Densities of states near the Fermi level in crystals of two elements, calculated values

This entry gives densities of states near the Fermi level for 7 crystals of two elements. The values come from SOGGA calculations in VASP. Before these calculations, all structures had been relaxed with r2SCAN. The mean atomic mass is given for reference. It follows directly from the formula.

```
crystal  structure  DOS within 0.2 eV of the Fermi level (states/eV per atom)  mean atomic mass (u)
Ta2Mo5      I4/mmm                                                       0.50                 120.2
AuSn4         Ccce                                                       0.44                 134.4
WP2           C2/m                                                       0.29                  81.9
Sc2Sb       P4/nmm                                                       0.90                  70.6
Mo2O3         R-3c                                                       0.16                  48.0
Nb8Au       I4/mmm                                                       0.89                 104.5
VRu      CsCl type                                                       1.64                  76.0
```

Density of states near the Fermi level says little about mean atomic mass in this set. No clear pattern shows. The highest density of states near the Fermi level is that of VRu, at 1.64 states/eV per atom. The lowest density of states near the Fermi level is that of Mo2O3, at 0.16 states/eV per atom.